**Distance to the site's neighbours and change in volume per atom of point defects in crystals that contain niobium**

This table holds calculated values of the distance to the site's neighbours and change in volume per atom for 16 point defects in crystals that contain niobium. The calculations were done in GPAW at the PBEsol level.

```
crystal	crystal structure	defect	mean distance to neighbours (Å)	change in volume (%)
TaNbSi2	Pmm2	25% As	2.8828	2.97
NbAl6W	Cmmm	Sn-doped, cell of 32 atoms	2.8667	1.63
NbAl12	Im-3	Ga-doped, cell of 26 atoms	2.8545	-0.06
TiTa2NbAl12	Pmmm	Zr-doped, cell of 32 atoms	2.8525	1.21
NbWMo	P3m1	11.1% Ag	2.7923	0.37
NbSi2	I4/mmm	Re-doped, cell of 27 atoms	2.6523	-1.50
NbAs2	C2/m	8.33% Si	2.6348	-0.69
Nb2AsP	Imm2	20% Ge	2.6058	0.11
NbMoB4	P6/mmm	Hf-doped, cell of 24 atoms	2.4292	0.92
TaNbO5	Pm	5% Cl	2.4246	0.72
HfTaNbC3	P3m1	Zr-doped, cell of 24 atoms	2.2781	1.11
TaNb5N6	Pmm2	O-doped, cell of 24 atoms	2.2330	0.13
Y2Nb2SeSN4	P-6m2	25% C	2.1272	1.72
NbVMoO8	Cm	12.5% F	2.0943	1.24
Ba2NbFeO6	P4/mmm	16.7% N	2.0132	-2.24
K2NbBiO6	Fm-3m	Mo-doped, cell of 40 atoms	1.9592	0.98
```

For the distance to the site's neighbours, the two extremes are TaNbSi2 with 25% As, at 2.8828 Å, and Mo-doped K2NbBiO6, at 1.9592 Å. If we compare the change in volume per atom with the distance to the site's neighbours, no consistent pattern appears for these crystals. The 4 crystals that contain oxygen have a mean distance to the site's neighbours of 2.1228 Å, while the others have a mean of 2.6008 Å.